**The band gaps of crystals that contain scandium**

For 9 crystals that contain scandium, the band gaps were calculated with HSE06, using VASP. The results are collected in the table that follows. Relaxation of the crystal structures preceded these calculations and was carried out with PBE. Mean atomic masses follow from the chemical formulas and are therefore not computed quantities.

| crystal | structure | mean atomic mass (u) | band gap (eV) |
|---|---|---|---|
| Lu2ScAlO6 | R3 | 52 | 6.5 |
| Sr2ScNbO6 | I4/m | 41 | 4.5 |
| ScGaBN3 | P3m1 | 28 | 3.3 |
| ScGaN2 | Pmmn | 36 | 2.7 |
| Sc2PbS4 | Pnma | 61 | 2.5 |
| ScAlInN3 | P-3m1 | 38 | 2.1 |
| Sr2ScNbO6 | P4/mmm | 41 | 1.9 |
| ScBiO3 | cubic perovskite | 60 | 1.6 |
| ScBN2 | P4/mmm | 21 | 0.0 |

Knowing the mean atomic mass of one of these crystals says little about its band gap.